## Computed formation energy and band gap across crystals of space group C2/c

For 14 crystals of space group C2/c, the formation energy and band gap were calculated with PBE, using VASP, and the results are collected in the table. The mean atomic mass is given for reference and is obtained from the formula alone.

```
crystal    mean atomic mass (u)  formation energy (eV/atom)  band gap (eV)
Y3InN4                     54.7                       -1.22           1.24
K3GaP2                     41.5                       -0.39           1.28
CsGaTe2                   114.5                       -0.74           1.45
Ru2O3                      50.0                       -0.78           0.00
NaLiGe2                    43.8                        0.03           0.21
LiAuO2                     59.0                       -0.91           1.17
Ga2Ge2O7                   36.1                       -1.71           2.49
Li2WO3                     41.0                       -1.98           0.00
Li5GeP3                    22.3                       -0.54           0.00
Si5Ge3                     44.8                        0.01           0.60
Si2Ge                      42.9                        0.02           0.41
Hf4Ta2In5                 150.0                       -0.04           0.00
NaLiSi2                    21.5                        0.25           0.55
Zr2HfCN2                   66.8                       -1.54           0.00
```

Averaged over the 3 crystals that contain gallium, the band gap is 1.74 eV, and over the remaining ones it is 0.38 eV. For this set of crystals, knowing the band gap says little about the mean atomic mass.